# Computed maximum atomic spin moment and maximum gap near the Fermi level across point defects in crystals that contain oxygen

For 9 point defects in crystals that contain oxygen, maximum atomic spin moment and maximum gap near the Fermi level were computed with SIESTA at the AM05 level and are collected below.

| crystal | crystal structure | defect | max. spin moment of an atom (μB) | max. gap near the Fermi level (eV) |
|---|---|---|---|---|
| K2PO3F | Pnma | K vacancy (7-fold site), cell of 27 atoms | 0.11 | 4.955 |
| ZnO | zinc blende | Pd-doped, cell of 32 atoms | 1.15 | 0.397 |
| Li3CrO4 | Pmn2_1 | 12.5% F | 1.69 | 2.486 |
| Ba3Nb2O8 | R-3m | Hf-doped, cell of 26 atoms | 0.26 | 4.360 |
| Li6BrClO2 | P4/mmm | Li vacancy (2-fold site), cell of 29 atoms | 0.31 | 4.647 |
| HfO2 | P4_2/nmc | Ta-doped, −2% biaxial strain in the (001) plane, cell of 24 atoms | 0.67 | 3.959 |
| SiO2 | I-4m2 | 20% Bi | 0.23 | 3.841 |
| SnO2 | I-42d | Sn vacancy, cell of 23 atoms | 1.02 | 1.000 |
| TiSiO4 | P2 | Ti vacancy (site 2 of 3), cell of 35 atoms | 0.48 | 1.970 |

Crystals with a larger maximum atomic spin moment tend to have a smaller maximum gap near the Fermi level. An exception is Li3CrO4 with 12.5% F, whose maximum atomic spin moment of 1.69 μB exceeds that of the Sn vacancy in SnO2 (1.02 μB), yet whose maximum gap near the Fermi level (2.486 eV) is larger than that of the Sn vacancy in SnO2 (1.000 eV). Across the set, maximum atomic spin moment spans 0.11 μB (the K vacancy in K2PO3F) to 1.69 μB (Li3CrO4 with 12.5% F).